For 13 sheets that contain indium, the table gives the mean nearest-neighbour distance and layer spacing as calculated with LDA in CP2K 2026.2.

| crystal | form | mean nearest-neighbour distance (Å) | layer spacing (Å) |
|---|---|---|---|
| InPN2 | turned 180°, N over N | 1.791 | 7.1564 |
| GaInSeS | 3 layers | 2.476 | 7.9080 |
| InS | 2 layers | 2.502 | 7.9734 |
| In2TeSe | 3 layers | 2.717 | 8.4028 |
| InTe | 2 layers | 2.784 | 8.6708 |
| GaInSe2 | parallel, Se over Se | 2.535 | 8.8384 |
| InBiSe3 | 2 layers | 2.745 | 9.2334 |
| YInCl2 | turned 180°, Cl over Cl | 2.697 | 9.2869 |
| InSbTe2Se | 3 layers | 2.888 | 9.5173 |
| In2PBr | 2 layers | 2.634 | 11.1730 |
| InGeSbTe4 | 2 layers | 2.924 | 13.1923 |
| In3Te4 | 2 layers | 2.911 | 13.2884 |
| In2GeTe4 | 2 layers | 2.871 | 13.2927 |

At the top of the range of mean nearest-neighbour distance is InGeSbTe4 with 2.924 Å. At the bottom is InPN2 with 1.791 Å. A larger layer spacing mostly goes with a larger mean nearest-neighbour distance in this table. Compare In2PBr with InTe. The layer spacing of In2PBr is larger (11.1730 Å against 8.6708 Å), while its mean nearest-neighbour distance is smaller (2.634 Å against 2.784 Å). Another case to look at is GaInSe2 compared with In2TeSe. Although GaInSe2 has the larger layer spacing of the two, at 8.8384 Å against 8.4028 Å, its mean nearest-neighbour distance is smaller: 2.535 Å for GaInSe2, 2.717 Å for In2TeSe.